The following table reports calculated formation energy and maximum atomic spin moment for 10 crystals of space group Pmmm. The calculations were made with PBEsol, and GPAW was used throughout. The column of mean atomic mass is derived from the chemical formulae rather than from the calculations.

```
crystal        formation energy (eV/atom)  mean atomic mass (u)  max. spin moment of an atom (μB)
ZrHfTiNbO8                          -3.13                 44.87                              0.25
HfVIrWO8                            -2.09                 61.12                              1.43
Nb2VWO8                             -2.38                 45.72                              1.68
CoAgPtRu                             0.41                115.74                              1.75
Ta2NbVO8                            -2.60                 52.81                              1.77
Fe7Ni                                0.03                 56.20                              2.54
ZnFeTe2                              0.08                 94.11                              2.80
Fe2Co2Ni2PdPt                       -0.07                 81.06                              2.83
Mn2NClF2                            -1.16                 32.89                              3.00
Mn2FeCoNi12                         -0.06                 58.06                              3.13
```

The highest formation energy in the table belongs to CoAgPtRu (0.41 eV/atom). The lowest is that of ZrHfTiNbO8 (-3.13 eV/atom). Taken as a whole, the table shows a higher mean atomic mass for crystals whose formation energy is higher. Compare Mn2NClF2 and Ta2NbVO8: the formation energy is higher for Mn2NClF2 (-1.16 eV/atom against -2.60 eV/atom), whereas the mean atomic mass of Mn2NClF2 is lower (32.89 u against 52.81 u). This does not follow the tendency. A further exception is found in Fe7Ni and HfVIrWO8: Fe7Ni has the higher formation energy (0.03 eV/atom against -2.09 eV/atom), yet its mean atomic mass (56.20 u) is lower than that of HfVIrWO8 (61.12 u).